### Calculated formation energy, density and mean nearest-neighbour distance for crystals of space group Amm2

Calculations with PBE in GPAW 26.7.0 gave the formation energy, density and mean nearest-neighbour distance of the 11 crystals of space group Amm2 listed here.

```
crystal,formation energy (eV/atom),density (g/cm³),mean nearest-neighbour distance (Å)
TaMo2CN2,-0.5698,10.89,2.200
Ti3Nb2VN6,-1.3320,6.54,2.128
Zr3Ta3Ga4,-0.3516,9.94,2.653
Cu3AgAu2Sn2,0.0094,11.12,2.797
HfPbO3,-2.4996,9.77,2.121
KNa2Se3,-0.8445,3.00,2.785
WSiGe,-0.1061,10.82,2.639
HfRh3Ir3As4,-0.3409,12.93,2.479
K4BiPO5,-1.4684,3.14,2.186
Ni2Pt4Si3,-0.6088,13.23,2.383
CaTi2PbO6,-2.7052,5.49,1.969
```

- Cu3AgAu2Sn2 showed the largest mean nearest-neighbour distance in the table (2.797 Å), while the smallest mean nearest-neighbour distance, 1.969 Å, was found for CaTi2PbO6.
- The table showed a tendency for crystals of higher formation energy to have a larger mean nearest-neighbour distance.
- An exception was HfRh3Ir3As4: its formation energy of -0.3409 eV/atom was higher than the -0.8445 eV/atom of KNa2Se3, yet its mean nearest-neighbour distance, 2.479 Å, was smaller than that of KNa2Se3, 2.785 Å.